## Screening crystals of the CsCl type by bulk modulus and lattice parameter a

The table below lists the bulk modulus and lattice parameter a of 8 crystals of the CsCl type, calculated with PET-OMAD-S in UPET.

```
crystal  bulk modulus (GPa)   a (Å)
CaCd                     36  3.7667
YRh                     110  3.3798
ScAl                     74  3.3441
ZrRu                    184  3.2295
ScRh                    139  3.1832
GaRh                    188  2.9877
NiGe                    140  2.9350
AlNi                    156  2.8631
```

Where the lattice parameter a is larger, the bulk modulus is usually lower. Compare ZrRu and NiGe. The lattice parameter a of ZrRu (3.2295 Å) is larger than that of NiGe (2.9350 Å), but the bulk modulus of ZrRu (184 GPa) is higher than that of NiGe (140 GPa).